For 12 crystals of two elements the band gap and mean nearest-neighbour distance were computed with rev-vdW-DF2, using Quantum ESPRESSO, and the results are listed below. Keep in mind that the average atomic mass is simply worked out from the formula and involves no calculation of the crystal.

| crystal | structure | band gap (eV) | mean atomic mass (u) | mean nearest-neighbour distance (Å) |
|---|---|---|---|---|
| Ti3Sb | Pm-3n | 0.0 | 66 | 2.666 |
| NiSe | zinc blende | 0.0 | 69 | 2.294 |
| SiBr4 | P-43m | 3.1 | 70 | 2.216 |
| GeSe2 | CdI2 type | 0.0 | 77 | 2.588 |
| GeBr4 | P2_1/c | 2.6 | 78 | 2.302 |
| SeBr | Aea2 | 0.8 | 79 | 2.390 |
| SnBr4 | P-43m | 1.6 | 88 | 2.483 |
| PbCl2 | CdI2 type | 2.6 | 93 | 2.922 |
| SnSe | zinc blende | 0.0 | 99 | 2.912 |
| CoTe2 | Pnnm | 0.0 | 105 | 2.578 |
| CdI2 | CdI2 type | 2.2 | 122 | 3.015 |
| PbTe | P6_3mc | 0.0 | 167 | 3.026 |

Crystals with a larger mean nearest-neighbour distance tend to have a higher mean atomic mass as well, though this is a tendency rather than a strict rule. An example that does not fit is Ti3Sb against GeBr4: 2.666 Å against 2.302 Å in mean nearest-neighbour distance, but 66 u against 78 u in mean atomic mass, so the mean atomic mass of Ti3Sb is lower. CdI2 and PbTe have nearly the same mean nearest-neighbour distance (3.015 Å and 3.026 Å), but their mean atomic masses differ clearly, at 122 u and 167 u. At the top end of the mean nearest-neighbour distance column sits PbTe with 3.026 Å. At the bottom end sits SiBr4 with 2.216 Å.